For 9 palladium-doped crystals, distance to the site's neighbours, change in volume per atom, substitution energy and density of states near the Fermi level were calculated with PBEsol, using Quantum ESPRESSO. The table gives the results.

```
crystal    crystal structure                      defect  mean distance to neighbours (Å)  change in volume (%)  substitution energy (eV)  DOS within 0.4 eV of the Fermi level (states/eV per atom)
MnAl2Ni3              P4/mmm  Pd-doped, cell of 24 atoms                            2.563                   1.8                     -0.33                                                      0.559
TaCo2Ru               P4/mmm  Pd-doped, cell of 32 atoms                            2.627                   0.2                     -0.27                                                      1.006
Pt                       fcc  Pd-doped, cell of 27 atoms                            2.763                  -0.1                     -0.10                                                      1.510
Ni4As3Se5                 R3  Pd-doped, cell of 24 atoms                            2.506                   2.0                     -0.05                                                      0.529
NiAs2                   Pnnm  Pd-doped, cell of 24 atoms                            2.473                   2.0                     -0.01                                                      0.367
Pt2Si                 I4/mmm  Pd-doped, cell of 24 atoms                            2.686                  -0.1                      0.08                                                      0.275
CuPt                    R-3m  Pd-doped, cell of 32 atoms                            2.661                  -0.1                      0.12                                                      0.505
GaInPt          half-Heusler  Pd-doped, cell of 24 atoms                            2.661                  -0.2                      0.25                                                      0.426
YCo2B2                I4/mmm  Pd-doped, cell of 25 atoms                            2.124                   1.8                      0.79                                                      0.381
```

Pd-doped Pt has the largest distance to the site's neighbours in the table, 2.763 Å. Pd-doped YCo2B2 has the smallest, 2.124 Å. Crystals with a larger change in volume per atom mostly have a smaller distance to the site's neighbours. The tendency does not always hold. For Pd-doped Pt, the change in volume per atom is larger than for Pd-doped GaInPt (-0.1 % against -0.2 %), and still its distance to the site's neighbours is larger (2.763 Å against 2.661 Å). Also against the tendency: Pd-doped Ni4As3Se5 has a larger change in volume per atom than Pd-doped YCo2B2 (2.0 % and 1.8 %), while its distance to the site's neighbours is larger (2.506 Å and 2.124 Å). Energies are for neutral defects, with atoms taken from or given to the pure elements.